Results for point defects in crystals that contain nickel: density of states near the Fermi level and defect formation energy

The table below gives the density of states near the Fermi level and defect formation energy of 12 point defects in crystals that contain nickel, all calculated with PBEsol in VASP.

<table>
<tr><th>crystal</th><th>crystal structure</th><th>defect</th><th>DOS within 0.4 eV of the Fermi level (states/eV per atom)</th><th>defect formation energy (eV)</th></tr>
<tr><td>CoNi3Si8</td><td>Pmmm</td><td>Co-on-Ni antisite (site 2 of 2), cell of 24 atoms</td><td>0.2</td><td>-0.62</td></tr>
<tr><td>Cr2NiO4</td><td>spinel</td><td>Cr-on-Ni antisite, cell of 28 atoms</td><td>0.6</td><td>-0.58</td></tr>
<tr><td>NiSi2</td><td>I4/mcm</td><td>Si vacancy, +0.8% biaxial strain in the (001) plane, cell of 23 atoms</td><td>0.3</td><td>0.58</td></tr>
<tr><td>NiSbSe4</td><td>P2/m</td><td>Sb-on-Ni antisite, cell of 24 atoms</td><td>0.5</td><td>0.83</td></tr>
<tr><td>Al5Ni3</td><td>C2/m</td><td>Ni vacancy (site 1 of 2), cell of 31 atoms</td><td>0.4</td><td>1.06</td></tr>
<tr><td>Al3CoNi2</td><td>P-3m1</td><td>Ni vacancy, cell of 35 atoms</td><td>0.6</td><td>1.09</td></tr>
<tr><td>Th2Ni17</td><td>P6_3/mmc</td><td>Ni vacancy (10-fold site), cell of 37 atoms</td><td>1.4</td><td>1.37</td></tr>
<tr><td>NiSi</td><td>Pnma</td><td>Si-on-Ni antisite, cell of 32 atoms</td><td>0.3</td><td>1.59</td></tr>
<tr><td>Co3Ni3As4P2</td><td>Cm</td><td>Ni-on-As antisite (site 3 of 4), cell of 24 atoms</td><td>0.6</td><td>1.66</td></tr>
<tr><td>SrZrNi4P4</td><td>C2/m</td><td>Ni-on-P antisite (site 1 of 2), cell of 30 atoms</td><td>0.5</td><td>1.67</td></tr>
<tr><td>Ni3IrSi4</td><td>Pm</td><td>Si-on-Ni antisite (site 1 of 3), cell of 32 atoms</td><td>0.3</td><td>2.17</td></tr>
<tr><td>NiAs</td><td>NiAs type</td><td>As-on-Ni antisite, cell of 32 atoms</td><td>0.5</td><td>2.83</td></tr>
</table>

Comparing defect formation energy with density of states near the Fermi level across these crystals, I find no recognisable pattern. Of all the crystals here, the As-on-Ni antisite in NiAs has the highest defect formation energy (2.83 eV) and the Co-on-Ni antisite in CoNi3Si8 the lowest (-0.62 eV).

The defect energies are for neutral defects, with atoms exchanged with the pure elements.